**Computed values for crystals that contain tantalum: densities of states near the Fermi level**

The table lists the densities of states near the Fermi level of 8 crystals that contain tantalum. The values were calculated with AM05 in VASP. Before the calculations, all structures were relaxed with r2SCAN. The column for mean atomic mass is taken from the formula of each crystal. It is not a calculated result.

| crystal | structure | DOS within 0.2 eV of the Fermi level (states/eV per atom) | mean atomic mass (u) |
|---|---|---|---|
| Ba2TaBiO6 | P4/mmm | 0.1 | 76 |
| Ta3CN2 | Amm2 | 0.2 | 97 |
| ZrTaNb2N4 | P-6m2 | 0.2 | 64 |
| Ti2Ta3C5 | C2/m | 0.3 | 70 |
| TaSbS5 | I4mm | 0.4 | 66 |
| TiTaW6 | Pmmm | 0.5 | 166 |
| Ta2Ge2SnC | I-4m2 | 0.6 | 106 |
| K2TaCl6 | Fm-3m | 0.8 | 52 |

Among these crystals, the density of states near the Fermi level is highest for K2TaCl6 and lowest for Ba2TaBiO6. The values are 0.8 states/eV per atom and 0.1 states/eV per atom. The mean atomic mass does not follow the density of states near the Fermi level in any clear way here.